Results for crystals that contain copper: band gap and effective electron mass

This table holds calculated band gap and effective electron mass for 16 crystals that contain copper. The calculations used PBE and were run in CP2K 2026.2.

<table>
<tr><th>crystal</th><th>structure</th><th>band gap (eV)</th><th>electron mass (mₑ)</th></tr>
<tr><td>CaCuF3</td><td>P2/m</td><td>2.1</td><td>0.993</td></tr>
<tr><td>SrCuF3</td><td>P2/m</td><td>2.3</td><td>0.939</td></tr>
<tr><td>MgCuF3</td><td>P2/m</td><td>1.5</td><td>0.936</td></tr>
<tr><td>LaCuO2</td><td>R-3m</td><td>2.6</td><td>0.698</td></tr>
<tr><td>ScAlCu2O4</td><td>P2/m</td><td>1.8</td><td>0.684</td></tr>
<tr><td>ScInCu2O4</td><td>P-31m</td><td>1.0</td><td>0.636</td></tr>
<tr><td>MgCu2Si2O6</td><td>R-3</td><td>1.2</td><td>0.598</td></tr>
<tr><td>Cu2GeO2</td><td>C2/c</td><td>1.2</td><td>0.547</td></tr>
<tr><td>InCu2BiO4</td><td>P2/m</td><td>1.3</td><td>0.543</td></tr>
<tr><td>NaCuO</td><td>P4/mmm</td><td>0.4</td><td>0.536</td></tr>
<tr><td>CsCu2Cl3</td><td>Cmcm</td><td>1.6</td><td>0.447</td></tr>
<tr><td>ZrCuAgS3</td><td>Cmcm</td><td>0.5</td><td>0.407</td></tr>
<tr><td>CsCu2Br3</td><td>Cmcm</td><td>1.5</td><td>0.354</td></tr>
<tr><td>Cu6HS2Cl</td><td>C2</td><td>0.3</td><td>0.285</td></tr>
<tr><td>Cu6TeSCl2</td><td>C2</td><td>0.6</td><td>0.202</td></tr>
<tr><td>CuBr</td><td>zinc blende</td><td>0.4</td><td>0.122</td></tr>
</table>

Crystals with a larger band gap mostly have a larger effective electron mass as well. An exception to this is CsCu2Cl3. Its band gap (1.6 eV) is larger than that of ScInCu2O4 (1.0 eV), yet its effective electron mass (0.447 mₑ) is smaller than the 0.636 mₑ of ScInCu2O4. Averaged over the 3 crystals that contain fluorine, the effective electron mass is 0.956 mₑ. For the rest it is 0.466 mₑ. At the top of the effective electron mass range is CaCuF3 with 0.993 mₑ, and at the bottom is CuBr with 0.122 mₑ.

These results say nothing about whether every crystal here can be made. Some are known only from calculations.